## Lattice parameter a and maximum atomic spin moment of crystals with the cubic perovskite structure

The table lists the lattice parameter a and maximum atomic spin moment of 8 crystals with the cubic perovskite structure, calculated with r2SCAN in the unnamed code. The column of mean atomic masses follows from the formulas and requires no calculation of the crystals.

| crystal | mean atomic mass (u) | a (Å) | max. spin moment of an atom (μB) |
|---|---|---|---|
| RuBiO3 | 72 | 3.9521 | 0.67 |
| BaMnO3 | 48 | 3.9127 | 2.58 |
| SrCrO3 | 38 | 3.8119 | 1.63 |
| SrVO3 | 37 | 3.8407 | 0.88 |
| CaNiF3 | 31 | 4.0608 | 1.24 |
| KCoF3 | 31 | 4.0386 | 2.62 |
| KFeF3 | 30 | 4.0968 | 3.42 |
| KMnF3 | 30 | 4.1761 | 4.19 |

With some exceptions, the crystals with a larger maximum atomic spin moment are those with a lower mean atomic mass. One deviation concerns BaMnO3 and SrVO3: with 2.58 μB against 0.88 μB, BaMnO3 has the larger maximum atomic spin moment, yet its mean atomic mass, 48 u, is higher than the 37 u of SrVO3. Averaged over the 3 crystals that contain potassium, the maximum atomic spin moment is 3.41 μB, while the other crystals give a mean of 1.40 μB. The largest maximum atomic spin moment in the table is found for KMnF3, with 4.19 μB. The smallest maximum atomic spin moment is that of RuBiO3, with 0.67 μB.